For this report I calculated the defect formation energy and gap between filled and empty levels of 8 point defects in crystals that contain indium with PBEsol, using VASP, and the results are collected in the table.

```
crystal,crystal structure,defect,defect formation energy (eV),gap between filled and empty levels (eV)
AlGaIn2N4,I-4,"Al-on-In antisite (site 2 of 2), cell of 32 atoms",-2.5,1.05
AlGa2InAs4,P3m1,"As vacancy (next to 1 Al and 3 Ga), cell of 31 atoms",3.0,0.00
InAlN2,R-3m,"In-on-Al antisite, cell of 28 atoms",3.3,1.84
AlIn3N4,P-43m,"N vacancy, cell of 31 atoms",2.0,0.00
ScAlIn2N4,Cmmm,"N vacancy (next to 1 Al, 4 In and 1 Sc), cell of 31 atoms",2.3,0.00
Al3InP4,P-43m,"In-on-Al antisite, cell of 32 atoms",0.8,1.54
GaInAs2,P3m1,"Ga-on-In antisite, cell of 36 atoms",-0.3,0.00
AlIn2As2P,Imm2,"As-on-Al antisite, cell of 30 atoms",2.1,0.59
```

The 3 crystals that contain arsenic have a mean gap between filled and empty levels of 0.20 eV, while the others have a mean of 0.89 eV. As far as this table shows, the defect formation energy does not follow the gap between filled and empty levels in any obvious way.

The defect energies are for neutral defects, with atoms taken from or added to the pure elements.